The table below lists 12 crystals of space group Imm2 with their bulk modulus and Debye temperature, all of them calculated with PBEsol in VASP 6.6.1.

| crystal | bulk modulus (GPa) | elastic Debye temperature (K) |
|---|---|---|
| Al5SbAs2P2 | 72.99 | 393.73 |
| Ga2InAs3 | 63.48 | 293.33 |
| InB2Sb2As | 83.88 | 360.57 |
| BaSc2TiO6 | 136.95 | 506.95 |
| GaB2N3 | 299.86 | 1141.68 |
| Mg2Zn2CdO5 | 127.00 | 383.16 |
| AgSi2P3 | 94.89 | 413.94 |
| In3As2P | 59.03 | 253.85 |
| GaIn2P3 | 71.63 | 330.41 |
| AlB2N3 | 301.91 | 1345.52 |
| In5As4P | 57.55 | 247.15 |
| AlIn2P3 | 73.00 | 344.72 |

Of all the crystals here, the bulk modulus is highest for AlB2N3 (301.91 GPa) and lowest for In5As4P (57.55 GPa). Looking across the table, a higher bulk modulus tends to come with a higher Debye temperature. An exception is InB2Sb2As: its bulk modulus is higher than that of Al5SbAs2P2 (83.88 GPa against 72.99 GPa), yet its Debye temperature is lower (360.57 K against 393.73 K). Of the crystals here, 3 contain boron. Their mean bulk modulus is 228.55 GPa, against 84.06 GPa for the others.

Whether all of these crystals can be made is not something this kind of calculation shows, and some of them exist only on paper.